## Crystals of space group Cmmm: calculated net spin moment per atom and formation energy

We calculated the net spin moment per atom and formation energy for 11 crystals of space group Cmmm and collected the results in the table below. The method was PBE+U, and the program was VASP 6.6.1.

| crystal | net moment per atom (μB) | formation energy (eV/atom) |
|---|---|---|
| LiLa4CrO8 | 0.000 | -3.40 |
| La4ZnCoO8 | 0.000 | -3.11 |
| Sr4NbFeO8 | 0.000 | -2.99 |
| La4FeAgO8 | 0.000 | -2.87 |
| Na4MgCo3F12 | 0.150 | -2.77 |
| NaMn2F7 | 0.000 | -2.73 |
| Gd4CoAgO8 | 2.143 | -2.68 |
| Rb2CdCoF6 | 0.300 | -2.67 |
| LiMn2Cu3F12 | 0.333 | -2.37 |
| Ca2Mn3O5 | 1.396 | -2.27 |
| VRh3O6 | 0.335 | -1.45 |

The net spin moment per atom and the formation energy tended to move together. Crystals whose net spin moment per atom was larger mostly had a formation energy that was higher. The trend did not hold for every pair. Gd4CoAgO8 had the larger net spin moment per atom (2.143 μB against 0.333 μB), yet its formation energy (-2.68 eV/atom) was lower than that of LiMn2Cu3F12 (-2.37 eV/atom). With a net spin moment per atom of 0.333 μB, LiMn2Cu3F12 was almost level with VRh3O6 at 0.335 μB. The formation energy, however, was -2.37 eV/atom for LiMn2Cu3F12 and -1.45 eV/atom for VRh3O6.